This page gives calculated mean nearest-neighbour distance, density of states near the Fermi level, Fermi velocity and formation energy for 10 crystals that contain titanium. The calculations were done in VASP at the BEEF-vdW level.

| crystal | structure | mean nearest-neighbour distance (Å) | DOS within 0.2 eV of the Fermi level (states/eV per atom) | mean Fermi velocity (×10⁵ m/s) | formation energy (eV/atom) |
|---|---|---|---|---|---|
| TiNi3 | Cu3Au type | 2.5620 | 0.669 | 1.61 | −0.45 |
| Ti2N | CdI2 type | 2.1000 | 1.070 | 2.06 | −1.22 |
| TiCu3 | Cu3Au type | 2.6944 | 1.391 | 2.44 | 0.12 |
| TiNbAlW | P4mm | 2.7675 | 0.583 | 2.66 | −0.22 |
| TiAlWMo | P4mm | 2.7327 | 0.584 | 2.79 | −0.19 |
| TiTaAlW | P4mm | 2.7701 | 0.594 | 2.80 | −0.22 |
| TiTaRu2 | Heusler | 2.7148 | 1.006 | 3.13 | −0.54 |
| TiCu2 | P6/mmm | 2.5057 | 0.811 | 3.72 | −0.08 |
| TiIr3 | Cu3Au type | 2.7460 | 0.739 | 4.53 | −0.71 |
| TiAl3 | Cu3Au type | 2.8087 | 0.600 | 5.06 | −0.39 |

On the whole, the mean nearest-neighbour distance and the density of states near the Fermi level move in opposite directions: a larger mean nearest-neighbour distance tends to come with a lower density of states near the Fermi level. The trend breaks for TiCu3 and TiCu2. TiCu3 has a mean nearest-neighbour distance of 2.6944 Å and TiCu2 one of 2.5057 Å, yet the density of states near the Fermi level is 1.391 states/eV per atom for TiCu3 and 0.811 states/eV per atom for TiCu2, so higher for TiCu3. TiTaRu2 and TiNi3 are a further case. With a mean nearest-neighbour distance of 2.7148 Å against 2.5620 Å, TiTaRu2 has the larger mean nearest-neighbour distance, and still its density of states near the Fermi level is higher: 1.006 states/eV per atom for TiTaRu2, 0.669 states/eV per atom for TiNi3. Compare TiCu3 and TiTaRu2. Their mean nearest-neighbour distances are close, 2.6944 Å and 2.7148 Å, while their densities of states near the Fermi level are clearly apart, 1.391 states/eV per atom and 1.006 states/eV per atom. Of all crystals in the table, TiAl3 has the largest mean nearest-neighbour distance (2.8087 Å) and Ti2N the smallest mean nearest-neighbour distance (2.1000 Å).